Here we turn to 9 crystals of space group Cm that contain phosphorus. Their density and band gap, as listed in the table, come from calculations with PBEsol performed in Quantum ESPRESSO 7.5.

| crystal | density (g/cm³) | band gap (eV) |
|---|---|---|
| MgVPO6 | 3.138 | 2.16 |
| Al4AsP3 | 2.724 | 1.33 |
| Al2GaAsP2 | 3.413 | 1.27 |
| Ga3InP4 | 4.363 | 1.13 |
| AlIn4As3P2 | 4.967 | 0.29 |
| Ga4SbAsP2 | 4.935 | 0.24 |
| Au4As5P | 9.266 | 0.00 |
| Nb2AsP | 7.402 | 0.00 |
| In4SbAsP2 | 5.295 | 0.00 |

Where the density is higher, the band gap is usually smaller. A comparison of MgVPO6 with Al4AsP3 runs the other way. With 3.138 g/cm³ against 2.724 g/cm³, the density of MgVPO6 is higher, while its band gap, 2.16 eV against 1.33 eV, is larger. The density ranges from 2.724 g/cm³ for Al4AsP3 to 9.266 g/cm³ for Au4As5P. Taken together, the 3 crystals that contain aluminium reach a mean density of 3.701 g/cm³. For the remaining crystals the mean is 5.733 g/cm³.

Band gaps calculated with PBEsol are usually smaller than measured ones.